For 11 crystals that contain niobium, we calculated the density of states near the Fermi level and mean nearest-neighbour distance with LDA, using SIESTA, and collect the results here. The mean atomic mass is not a calculated result but follows from the formula.

```
crystal             DOS within 0.2 eV of the Fermi level (states/eV per atom)  mean atomic mass (u)  mean nearest-neighbour distance (Å)
KScNb2O6 (I-42m)                                                         0.59                 36.59                               2.0865
NbVCN (R3m)                                                              0.42                 42.47                               2.0902
NbVN2 (P-3m1)                                                            0.44                 42.97                               2.0937
NbS2 (R3m)                                                               0.84                 52.34                               2.4512
KNbCdWO6 (F-43m)                                                         0.27                 52.42                               2.1042
Zr4NbN5 (R-3m)                                                           0.35                 52.78                               2.2429
TiTaNbN3 (Imm2)                                                          0.41                 60.62                               2.1216
TiNbPb2O6 (P4/mmm)                                                       0.22                 65.12                               2.1142
ZrNbC (P2/m)                                                             0.66                 65.38                               2.1831
HfNb2CN2 (P3m1)                                                          0.39                 67.39                               2.2043
Nb2W (P-3m1)                                                             0.84                123.22                               2.7729
```

On the whole, entries whose mean nearest-neighbour distance is larger also show a higher mean atomic mass. Despite a mean nearest-neighbour distance of 2.4512 Å, larger than the 2.1142 Å of TiNbPb2O6, NbS2 has a mean atomic mass of 52.34 u, which is lower than the 65.12 u of TiNbPb2O6. Of all entries, Nb2W has the largest mean nearest-neighbour distance, at 2.7729 Å, and KScNb2O6 the smallest, at 2.0865 Å.